## Computed maximum atomic spin moment, degree of spin polarisation near the Fermi level and Fermi velocity across crystals of two elements

The table lists maximum atomic spin moment, degree of spin polarisation near the Fermi level and Fermi velocity for 13 crystals of two elements, calculated with SCAN in VASP 6.6.1. A prior relaxation with PBE supplies the structures used here. The mean atomic mass is not a calculated result. It follows from the formula.

\begin{tabular}{lrrrr}
\hline
crystal & mean atomic mass (u) & max. spin moment of an atom (μB) & degree of spin polarisation (\%) & mean Fermi velocity (×10⁵ m/s) \\
\hline
Ni3Pd (Fm-3m) & 70.6 & 0.8 & 73.36 & 3.728 \\
Ni3Pd (P-6m2) & 70.6 & 0.9 & 78.66 & 2.412 \\
CoCu (WC type) & 61.2 & 1.9 & 39.40 & 5.673 \\
FeSe (NiAs type) & 67.4 & 2.9 & 42.53 & 2.719 \\
CoRu (C2/m) & 80.0 & 1.7 & 8.79 & 3.141 \\
MnAs (NiAs type) & 64.9 & 3.6 & 4.40 & 5.556 \\
MnS (rock salt) & 43.5 & 4.4 & 35.43 & 4.383 \\
MnSi (P6\_3/mmc) & 41.5 & 3.2 & 9.44 & 5.899 \\
MnSi (zinc blende) & 41.5 & 3.4 & 47.09 & 7.512 \\
CoGe2 (CdI2 type) & 68.1 & 1.0 & 43.58 & 4.853 \\
FeCo3 (Cu3Au type) & 58.2 & 2.9 & 58.36 & 4.890 \\
Mg2Co (CdI2 type) & 35.8 & 1.7 & 30.21 & 5.650 \\
FePd (R-3m) & 81.1 & 3.2 & 68.42 & 3.997 \\
\hline
\end{tabular}

Of all entries, Ni3Pd (P-6m2) shows the lowest Fermi velocity, 2.412 ×10⁵ m/s, and MnSi (zinc blende) the highest Fermi velocity, 7.512 ×10⁵ m/s. Crystals with a higher mean atomic mass tend to have a lower Fermi velocity. Exceptions exist, among them MnAs and MnS. The mean atomic mass of MnAs is higher (64.9 u versus 43.5 u), while its Fermi velocity is higher (5.556 ×10⁵ m/s versus 4.383 ×10⁵ m/s). A further exception involves FePd and FeSe. Of the two, FePd has the higher mean atomic mass (81.1 u versus 67.4 u) and yet the higher Fermi velocity (3.997 ×10⁵ m/s versus 2.719 ×10⁵ m/s). With almost equal mean atomic masses (67.4 u and 68.1 u), FeSe and CoGe2 still differ clearly in Fermi velocity: 2.719 ×10⁵ m/s against 4.853 ×10⁵ m/s.